The table that follows reports the surface energy and mean nearest-neighbour distance of 13 films that contain germanium, each calculated with MACE-MPA-0 in MACE.

```
crystal          crystal structure    film  surface energy (J/m²)  mean nearest-neighbour distance (Å)
GeSn2C(11-20)                  R3m   5.9 Å                  0.323                                 2.20
LaMnFeGe2(100)               I-4m2   4.1 Å                  1.288                                 2.55
Hf2Si3Ge(100)                   C2   8.8 Å                  1.607                                 2.64
ZnGeN2(100)                 Pna2_1   8.2 Å                  1.501                                 1.87
SiGeO4(001)                P-42_1m  11.2 Å                  2.419                                 1.82
HfGeO4(001)                 I4_1/a   5.3 Å                  0.856                                 1.85
YCo2Ge2(100)                I4/mmm   7.8 Å                  1.681                                 2.43
NiGe(100)                     Pnma   5.4 Å                  1.413                                 2.36
PtGe(010)                     Pnma   5.5 Å                  1.030                                 2.49
IrGe(010)                     Pnma   5.3 Å                  1.465                                 2.42
SrGeTeO6(11-20)               P312  10.2 Å                  1.068                                 1.95
MgGeO3(001)                   Pnma   9.9 Å                  1.184                                 1.92
MoSiGe(110)                   C2/m  12.0 Å                  1.857                                 2.58
```

No clear connection between the surface energy and the mean nearest-neighbour distance emerges from these values. The mean nearest-neighbour distance ranges from 1.82 Å for SiGeO4(001) up to 2.64 Å for Hf2Si3Ge(100).